Below, 11 point defects in crystals that contain cadmium are compared by their change in volume per atom and distance to the site's neighbours, each calculated with PET-OMat-S as implemented in UPET.

\begin{tabular}{lrrrr}
\hline
crystal & crystal structure & defect & change in volume (\%) & mean distance to neighbours (Å) \\
\hline
Cd5HgSe5S & R3 & Al-doped, cell of 24 atoms & -1.185 & 2.431 \\
CdSnAs2 & P-4m2 & Bi-doped, cell of 32 atoms & 2.011 & 2.919 \\
ZnCdSe2 & P6\_3mc & P-doped, −1.5\% biaxial strain in the (0001) plane, cell of 32 atoms & -0.455 & 2.355 \\
CdTe & wurtzite & 5.56\% Bi, −3\% biaxial strain in the (0001) plane & 0.288 & 2.819 \\
Cd3TeO6 & P2\_1/c & 8.33\% N & 0.763 & 2.038 \\
MgCdS2 & P3m1 & Se-doped, cell of 36 atoms & 0.806 & 2.606 \\
SrCd & CsCl type & 6.25\% Zr & -3.077 & 3.154 \\
Zn2BeCd3S6 & P3m1 & Al-doped, cell of 36 atoms & -1.483 & 2.286 \\
Mg3Zn2CdO6 & P31m & Ga-doped, cell of 36 atoms & 0.199 & 1.892 \\
CdP2 & I4\_122 & Si-doped, cell of 24 atoms & 0.537 & 2.276 \\
MgCdSeS & Pmm2 & Te-doped, cell of 32 atoms & 1.437 & 2.780 \\
\hline
\end{tabular}

The largest change in volume per atom in the table belongs to Bi-doped CdSnAs2 (2.011 %), and the smallest to SrCd with 6.25% Zr (-3.077 %). No obvious connection between the distance to the site's neighbours and the change in volume per atom emerges from these values.